For 20 crystals of four elements, we calculated the Young's modulus, formation energy and transverse speed of sound using MACE-MPA-0 as implemented in MACE, and the results are collected here.

```
crystal      structure  Young's modulus (GPa)  formation energy (eV/atom)  transverse speed of sound (km/s)
BaCaZr2O6         Cmcm                  199.2                     −3.3537                               3.9
SrCaZr2O6         Pmm2                  120.4                     −3.3303                               3.2
Ca3Ti2SnO9        Amm2                   87.8                     −2.9365                               3.1
Ba2TaSnO6         R-3m                  134.4                     −2.7051                               2.8
Al5InAg6O12      P-31m                  170.1                     −1.9221                               3.2
AlIn3Cd2O8        R-3m                  131.8                     −1.8242                               2.8
Mg2ZnHgO4         P4mm                  104.7                     −1.7473                               2.4
Cs5RbBr2O2      I4/mmm                   25.8                     −1.3623                               1.6
In4TeSeO4         C2/m                   69.0                     −1.1856                               2.0
ZrTa2NbN4         P2/m                  166.5                     −1.1426                               2.3
Sc3InFe2S8        R-3m                   62.2                     −1.1395                               2.6
ZrVCN           P4/mmm                  372.9                     −1.0000                               4.8
ScGaAg2S4        I-42m                   35.6                     −0.7967                               1.8
ZrHfTi2Si8          Cm                  249.3                     −0.5847                               4.4
Ti2Co3Pt2Ir       C2/m                  320.2                     −0.5353                               3.1
NaMn2InTe4       I-42m                   21.9                     −0.3914                               1.3
WMoSi2Ge2         P4mm                  359.9                     −0.2205                               4.0
Ni6Sn2BiSb        Pmm2                  121.5                     −0.0951                               2.2
MnCoNi5Os         Pmm2                  265.6                      0.0324                               3.1
CoCuAgRh            P1                  127.8                      0.2246                               2.2
```

Crystals with a higher Young's modulus tend to have a higher transverse speed of sound as well. For ZrTa2NbN4 and Ca3Ti2SnO9 the pattern is reversed: ZrTa2NbN4 leads in Young's modulus (166.5 GPa against 87.8 GPa), yet its transverse speed of sound is lower (2.3 km/s against 3.1 km/s).

The transverse speed of sound ranges from 1.3 km/s for NaMn2InTe4 to 4.8 km/s for ZrVCN. For the 5 crystals that contain zirconium, the transverse speed of sound averages 3.7 km/s. The other crystals average 2.5 km/s.